For 16 magnesium vacancies, the table gives the maximum shift of a host atom and outward shift of the neighbours. These are calculated values, obtained with PBEsol in GPAW.

| crystal | crystal structure | defect | max. shift of a host atom (Å) | mean outward shift of neighbours (Å) |
|---|---|---|---|---|
| RbMgHBr2 | Pmmm | Mg vacancy, cell of 29 atoms | 2.58 | -0.05 |
| Li2MgSi | P-43m | Mg vacancy (next to 8 Li, 2 Mg and 4 Si), cell of 31 atoms | 1.01 | -0.24 |
| CaMg3H8 | Immm | Mg vacancy (site 2 of 2), cell of 23 atoms | 0.82 | -0.15 |
| RbMgBO3 | P6_3/mmc | Mg vacancy, cell of 35 atoms | 0.56 | 0.50 |
| MgCdF4 | P4/mmm | Mg vacancy, cell of 23 atoms | 0.25 | 0.25 |
| MgZn2O3 | R3 | Mg vacancy (site 1 of 2), cell of 23 atoms | 0.22 | 0.20 |
| Li2MgPb | Heusler | Mg vacancy, cell of 31 atoms | 0.21 | -0.21 |
| MgCu4Sn | F-43m | Mg vacancy, cell of 23 atoms | 0.18 | -0.03 |
| MgZn2 | cubic Laves | Mg vacancy, cell of 23 atoms | 0.15 | -0.03 |
| Mg8SiGe3 | Pm-3m | Mg vacancy, cell of 23 atoms | 0.14 | 0.03 |
| Mg3ZnO4 | Pm-3m | Mg vacancy, cell of 31 atoms | 0.12 | 0.11 |
| Mg2Si | antifluorite | Mg vacancy, cell of 23 atoms | 0.12 | 0.04 |
| MgGa3 | P6_3/mmc | Mg vacancy, cell of 23 atoms | 0.12 | -0.10 |
| MgGeN2 | R-3m | Mg vacancy, cell of 27 atoms | 0.07 | 0.07 |
| MgIn2 | I4/mmm | Mg vacancy, cell of 26 atoms | 0.05 | -0.05 |
| Li11Mg | P-6m2 | Mg vacancy, cell of 47 atoms | 0.02 | -0.01 |

The outward shift of the neighbours and the maximum shift of a host atom do not show any clear connection across these crystals.